Crystals of space group C222 that contain oxygen: band gaps from calculation

Using CP2K 2026.2, the band gaps of the 17 crystals of space group C222 that contain oxygen collected in this table were computed with PBE. Structural relaxation had been carried out separately with r2SCAN, prior to the calculations reported here. No calculation is involved in the mean atomic mass, which follows from the composition given by the formula.

```
crystal,band gap (eV),mean atomic mass (u)
Si2CO6,6.75,18
GeC2O6,4.44,21
TiSi2O6,4.16,22
Si2GeO6,4.75,25
Ti2GeO6,3.75,29
Si2SnO6,3.51,30
HfSi2O6,5.15,37
ZrGe2O6,4.22,37
ZrHfSi2O8,3.66,38
Ge2SnO6,2.68,40
ZrHfTi2O8,2.22,41
ZrHfGe2O8,2.94,45
ZrHfNb2O8,0.00,49
TaNb3O8,0.00,49
Si3Sn9O16,1.21,50
Hf2GeO6,4.48,58
GePb2O6,0.94,65
```

Crystals with a larger band gap tend to have a lower mean atomic mass. One deviation concerns Hf2GeO6 and Si2SnO6, where the band gap is larger for Hf2GeO6 (4.48 eV, compared with 3.51 eV for Si2SnO6) but the mean atomic mass of Hf2GeO6 (58 u) is higher than that of Si2SnO6 (30 u). Close agreement in band gap between GeC2O6 (4.44 eV) and Hf2GeO6 (4.48 eV) is not matched by their mean atomic mass, which is 21 u and 58 u.